# Crystals that contain bromine: band gaps

For 9 crystals that contain bromine, the band gaps were calculated with BLYP using VASP, and the results are collected in the table below. Structural relaxation was carried out separately, with PBEsol, before the present calculations were run. Unlike the other columns, the mean atomic mass is taken from the formula rather than from the calculations.

| crystal | structure | band gap (eV) | mean atomic mass (u) |
|---|---|---|---|
| Li5BrCl4 | R-3m | 5.43 | 26 |
| Na5BrCl4 | R-3m | 4.33 | 34 |
| K5BrCl4 | R-3m | 4.69 | 42 |
| K2AlTlBr6 | Fm-3m | 2.55 | 79 |
| K2ScTlBr6 | Fm-3m | 2.69 | 81 |
| K2GaTlBr6 | Fm-3m | 1.15 | 83 |
| Cs2Ag4IBrCl4 | Pm | 2.19 | 87 |
| K2TlSbBr6 | Fm-3m | 0.84 | 88 |
| SrHgBr3 | R3c | 0.00 | 106 |

Taken as a whole, the table suggests that a smaller band gap usually accompanies a higher mean atomic mass. One departure from the trend involves K5BrCl4 and Na5BrCl4. The mean atomic mass is 42 u for K5BrCl4 and 34 u for Na5BrCl4, whereas the band gap is 4.69 eV and 4.33 eV respectively, so the band gap of K5BrCl4 is larger despite its higher mean atomic mass.

At 5.43 eV, the band gap of Li5BrCl4 exceeds that of every other entry, and at 0.00 eV, the band gap of SrHgBr3 is below all the rest. Along the series Li5BrCl4 5.43 eV, Na5BrCl4 4.33 eV, K5BrCl4 4.69 eV, in which a single element is replaced by the one below it in the same group, the band gap neither rises nor falls consistently. A mean band gap of 4.16 eV is found for the 4 crystals that contain chlorine, and one of 1.45 eV for those that do not. With BLYP, calculated band gaps tend to come out smaller than those measured.